Calculated density and volume per atom of crystals of space group P2/m

For this exercise, 9 crystals of space group P2/m were calculated with MACE-MPA-0 in MACE 0.3.16, and the table gives their density and volume per atom. The mean atomic mass is taken from the formula, not computed in the calculations.

```
crystal,density (g/cm³),mean atomic mass (u),volume per atom (Å³)
Al5In,3.819,41.6,18.1
Al2CuPt,9.087,78.1,14.3
AlCuSO,4.264,34.6,13.5
Fe3CoNiPt3,13.487,108.8,13.4
Al2Co,4.802,37.6,13.0
Ni5Pd3,10.005,76.6,12.7
AlCu5,7.706,57.5,12.4
ZrHfCN,10.000,73.9,12.3
ZrHf2GeO8,7.420,54.1,12.1
```

Of the crystals in the table, Fe3CoNiPt3 has the highest density, 13.487 g/cm³, and Al5In the lowest, 3.819 g/cm³. If we order the crystals by density, the mean atomic mass mostly increases along the list as well.

Check AlCuSO and Al5In for yourself. AlCuSO has the higher density (4.264 g/cm³, against 3.819 g/cm³ for Al5In), yet its mean atomic mass (34.6 u) is lower than that of Al5In (41.6 u). Comparing Al5In with AlCuSO, we find that Al5In has the heavier atoms but also the larger volume per atom (18.1 Å³ against 13.5 Å³). The larger volume explains why Al5In is less dense. A mean density of 5.936 g/cm³ is found for the 5 crystals that contain aluminium, and one of 10.228 g/cm³ for the rest.